## Computed density, formation energy and volume per atom of crystals that contain sulfur

Calculations with PBEsol in GPAW 26.7.0 give the density, formation energy and volume per atom of 10 crystals that contain sulfur. The table collects the results. The column for mean atomic mass is taken from the formula alone, not from the calculations.

| crystal | mean atomic mass (u) | density (g/cm³) | formation energy (eV/atom) | volume per atom (Å³) |
|---|---|---|---|---|
| CuAg2AsS4 (Ama2) | 60.3 | 4.962 | −0.06 | 20.18 |
| GaCuSeS (P3m1) | 61.1 | 4.957 | −0.41 | 20.46 |
| Cu2ZnSnS4 (I-42m) | 54.9 | 4.679 | −0.50 | 19.49 |
| Zn3SeS2 (P2/m) | 56.5 | 5.451 | −0.50 | 17.22 |
| Mg2Hg2Te3S (Pmm2) | 108.1 | 5.766 | −0.55 | 31.13 |
| Al4Cu4Se7S (Imm2) | 59.2 | 4.690 | −0.62 | 20.96 |
| FeS2 (Pnnm) | 40.0 | 5.065 | −0.72 | 13.11 |
| Mg2Cd6TeSe4S3 (Cm) | 78.9 | 4.881 | −0.73 | 26.85 |
| LiNbS2 (P-3m1) | 41.0 | 4.330 | −1.15 | 15.72 |
| ZrHfSiGeS2 (Pmm2) | 72.4 | 7.185 | −1.27 | 16.74 |

Of all entries, Mg2Hg2Te3S has the largest volume per atom (31.13 Å³). At the other end stands FeS2, with 13.11 Å³. A trend is visible. Crystals with a higher mean atomic mass mostly show a larger volume per atom. Compare ZrHfSiGeS2 and Al4Cu4Se7S. The mean atomic mass of ZrHfSiGeS2 is higher, at 72.4 u against 59.2 u. Yet its volume per atom is smaller: 16.74 Å³ against 20.96 Å³.